Results: work function, net spin moment per atom and density of states near the Fermi level of films that contain iron

This section reports the work function, net spin moment per atom and density of states near the Fermi level of 7 films that contain iron. The values were calculated with Quantum ESPRESSO, using PBEsol.

| crystal | crystal structure | film | work function (eV) | net moment per atom (μB) | DOS within 0.2 eV of the Fermi level (states/eV per atom) |
|---|---|---|---|---|---|
| V4Al2Fe5Cu(101) | – | 11 Å, Cu at the surface | 4.141 | 0.1 | 0.8 |
| Na2CdFeAs2(001) | P-4m2 | 14.4 Å | 2.333 | 0.6 | 0.7 |
| FeB(001) | – | 7 Å, B at the surface | 5.123 | 0.7 | 0.8 |
| FeCoB2(010) | Pmc2_1 | 3.9 Å | 4.723 | 0.8 | 0.9 |
| CrFe2(10-10) | P-3m1 | 6.9 Å | 4.602 | 1.4 | 1.3 |
| Fe3Si(110) | Fm-3m | 3.9 Å | 4.851 | 1.7 | 1.1 |
| FePd(110) | P4/mmm | 7.6 Å | 4.679 | 1.7 | 1.0 |

In general, the density of states near the Fermi level is higher where the net spin moment per atom is larger. Compare FePd(110) and CrFe2(10-10): the net spin moment per atom is larger for FePd(110) (1.7 μB against 1.4 μB), whereas the density of states near the Fermi level of FePd(110) is lower (1.0 states/eV per atom against 1.3 states/eV per atom). This does not follow the tendency.